Table 1 lists the minimum optical phonon frequency, formation energy and elastic constant C33 of 8 crystals that contain tungsten, calculated at the r2SCAN+rVV10 level with the unnamed code.

| crystal | structure | min. optical phonon at Γ (cm⁻¹) | formation energy (eV/atom) | C33 (GPa) |
|---|---|---|---|---|
| Li2ZrWO6 | P4/m | -261.2 | -2.6565 | 481 |
| WMoO4 | P-6m2 | 27.9 | -2.0829 | 63 |
| W3MoS8 | P-6m2 | 17.5 | -1.0129 | 49 |
| WMoS4 | P-6m2 | 27.8 | -1.0317 | 49 |
| WMoSe2S2 | P-6m2 | 24.8 | -0.8610 | 48 |
| WMoSe4 | P-6m2 | 23.3 | -0.6852 | 47 |
| WTe2 | P6_3/mmc | 21.7 | -0.0833 | 44 |
| WMoTe4 | P-6m2 | 22.8 | -0.1948 | 44 |

A higher formation energy mostly goes together with a lower elastic constant C33. The table reports imaginary phonon frequencies with a negative sign. A structure showing one or more of them is unstable in its present form.